## Computed surface energy, electron affinity and minimum direct gap for a set of films with (010) faces

For 17 films with (010) faces, the surface energy, electron affinity and minimum direct gap were calculated with PBEsol using Quantum ESPRESSO. The results are given in the table below.

```
crystal           crystal structure    film  surface energy (J/m²)  electron affinity (eV)  minimum direct gap (eV)
La3YO6(010)                      Cm   3.9 Å                   0.89                    1.43                    3.042
BaSeO3(010)                  P2_1/m   5.6 Å                   0.46                    1.83                    4.464
ScAlCu2O4(010)                 C2/m   7.6 Å                   1.07                    2.39                    1.956
Al2B2PN3(010)                    Cm   5.4 Å                   1.16                    3.09                    1.847
Li3AlGa2O6(010)                C2/m   8.6 Å                   1.72                    3.10                    2.733
Zn2SeS(010)                      Cm   3.9 Å                   0.35                    3.20                    2.943
Na3In2CoO6(010)                C2/m   9.4 Å                   1.30                    3.21                    0.547
PbSO3(010)                   P2_1/m   8.0 Å                   0.43                    3.46                    2.588
ZnCd3Se3S(010)                   Cm   4.2 Å                   0.27                    3.66                    2.310
Zn5TeSeS3(010)                 Imm2   5.9 Å                   0.46                    3.75                    1.467
YIn2Cu3O6(010)                 C2/m  10.1 Å                   0.86                    3.83                    0.854
ZnCdHgTe3(010)                 Imm2   9.0 Å                   0.25                    3.93                    1.119
Ga3AsP2(010)                     Cm  17.5 Å                   0.77                    4.23                    1.247
AlGa2AsP2(010)                   Cm   7.8 Å                   0.84                    4.27                    1.296
Al2GaAs2P(010)                 Imm2  11.9 Å                   0.84                    4.30                    1.498
Zn2CdHg3Te6(010)                 Cm  20.1 Å                   0.19                    4.35                    0.610
PdSeS(010)                   P2_1/c   5.8 Å                   0.42                    4.68                    0.752
```

The largest minimum direct gap in the set belonged to BaSeO3(010), at 4.464 eV, while Na3In2CoO6(010) had the smallest minimum direct gap, at 0.547 eV. A tendency was seen for the electron affinity to be smaller in crystals with a larger minimum direct gap. For Al2GaAs2P(010) and Na3In2CoO6(010), the relation was reversed: Al2GaAs2P(010) had the larger minimum direct gap (1.498 eV, compared with 0.547 eV), yet its electron affinity (4.30 eV) was larger than that of Na3In2CoO6(010) (3.21 eV).